Computed change in volume per atom and distance to the site's neighbours for point defects in crystals that contain magnesium

Below are the calculated change in volume per atom and distance to the site's neighbours of 8 point defects in crystals that contain magnesium. All values come from SevenNet-l3i5 calculations in SevenNet 0.13.0.

| crystal | crystal structure | defect | change in volume (%) | mean distance to neighbours (Å) |
|---|---|---|---|---|
| Li2MgTl | Heusler | 6.25% Zn | −0.67 | 2.852 |
| MgCd2Te3 | P3m1 | Sb-doped, cell of 24 atoms | 0.19 | 2.799 |
| Mg3Zn2HgO6 | C2 | Cl-doped, cell of 36 atoms | 3.21 | 2.423 |
| MgHgS2 | R3m | 25% N, +1.5% biaxial strain in the (0001) plane | −4.27 | 2.410 |
| Mg2ZnO3 | P-6m2 | Au-doped, cell of 48 atoms | 1.70 | 2.380 |
| Mg3ZnO4 | Pm-3m | 8.33% Bi | 7.59 | 2.354 |
| Mg5Zn2O7 | I4/mmm | 10% Ga | 1.92 | 2.183 |
| MgZn5Te2S4 | P3m1 | 8.33% N | −2.22 | 2.000 |

Mg3ZnO4 with 8.33% Bi shows the largest change in volume per atom in the table, 7.59 %, while MgHgS2 with 25% N shows the smallest, −4.27 %. Within this set, knowing the distance to the site's neighbours of a crystal says little about its change in volume per atom. The 4 crystals that contain oxygen have a mean change in volume per atom of 3.60 %. For the others, the mean is −1.74 %. A similar distance to the site's neighbours does not imply a similar change in volume per atom: MgHgS2 with 25% N and Au-doped Mg2ZnO3 have 2.410 Å and 2.380 Å in the first, but −4.27 % and 1.70 % in the second.